Density and volume per atom in a set of crystals that contain lanthanum

Using CHGNet 0.3.0 in the chgnet package, the density and volume per atom were calculated for 12 crystals that contain lanthanum, and these values make up the table below. The mean atomic mass in the table is not a result of the calculations, since it follows directly from the chemical formula.

```json
[
  {"crystal": "LaMnO3 (cubic perovskite)", "mean atomic mass (u)": 48, "density (g/cm³)": 6.5, "volume per atom (Å³)": 12.3},
  {"crystal": "LaTiNO2 (Imma)", "mean atomic mass (u)": 47, "density (g/cm³)": 6.2, "volume per atom (Å³)": 12.4},
  {"crystal": "La2TiMnO6 (P4/mmm)", "mean atomic mass (u)": 48, "density (g/cm³)": 6.3, "volume per atom (Å³)": 12.6},
  {"crystal": "La2YAlO6 (R-3)", "mean atomic mass (u)": 49, "density (g/cm³)": 6.1, "volume per atom (Å³)": 13.3},
  {"crystal": "LaNi5 (P6/mmm)", "mean atomic mass (u)": 72, "density (g/cm³)": 8.4, "volume per atom (Å³)": 14.2},
  {"crystal": "LaYO3 (P3m1)", "mean atomic mass (u)": 55, "density (g/cm³)": 6.0, "volume per atom (Å³)": 15.3},
  {"crystal": "LiLaSO (P4/nmm)", "mean atomic mass (u)": 48, "density (g/cm³)": 4.6, "volume per atom (Å³)": 17.5},
  {"crystal": "LaGa3Pd2 (P6/mmm)", "mean atomic mass (u)": 93, "density (g/cm³)": 8.2, "volume per atom (Å³)": 18.9},
  {"crystal": "LaPd5 (P6/mmm)", "mean atomic mass (u)": 112, "density (g/cm³)": 9.8, "volume per atom (Å³)": 19.0},
  {"crystal": "LaPt5 (P6/mmm)", "mean atomic mass (u)": 186, "density (g/cm³)": 16.1, "volume per atom (Å³)": 19.2},
  {"crystal": "LaCrGe3 (P6_3/mmc)", "mean atomic mass (u)": 82, "density (g/cm³)": 7.1, "volume per atom (Å³)": 19.2},
  {"crystal": "LaIn3 (Cu3Au type)", "mean atomic mass (u)": 121, "density (g/cm³)": 7.3, "volume per atom (Å³)": 27.5}
]
```

In most cases, the crystals with a higher mean atomic mass are also the ones whose volume per atom is larger, so the two properties tend to rise together. Not all crystals fit this pattern, as the case of La2YAlO6 and LiLaSO shows: the mean atomic mass of La2YAlO6 is higher (49 u against 48 u), while its volume per atom is smaller (13.3 Å³ against 17.5 Å³). In the series LaNi5 14.2 Å³, LaPd5 19.0 Å³, LaPt5 19.2 Å³, only one element changes as it moves down a group of the periodic table, and the volume per atom rises at each step.